Lattice parameter a, Fermi velocity, density and density of states near the Fermi level of crystals with the rock-salt structure

The table lists the lattice parameter a, Fermi velocity, density and density of states near the Fermi level of 6 crystals with the rock-salt structure, calculated with rVV10 in VASP.

```
crystal   a (Å)  mean Fermi velocity (×10⁵ m/s)  density (g/cm³)  DOS within 0.2 eV of the Fermi level (states/eV per atom)
VC       4.1864                             4.4             5.70                                                        0.6
ZrC      4.7415                             5.5             6.43                                                        0.2
TiC      4.3585                             5.6             4.80                                                        0.2
ThN      5.2248                             6.9            11.46                                                        0.5
PtSi     5.1126                             8.7            11.09                                                        0.5
TaC      4.5115                             9.3            13.96                                                        0.3
```

The lowest Fermi velocity in the table is that of VC (4.4 ×10⁵ m/s), and the highest Fermi velocity is that of TaC (9.3 ×10⁵ m/s). Crystals with a higher Fermi velocity tend to have a higher density. The tendency does not hold for TiC relative to VC: with 5.6 ×10⁵ m/s against 4.4 ×10⁵ m/s, TiC has the higher Fermi velocity, but its density of 4.80 g/cm³ is lower than that of VC, 5.70 g/cm³.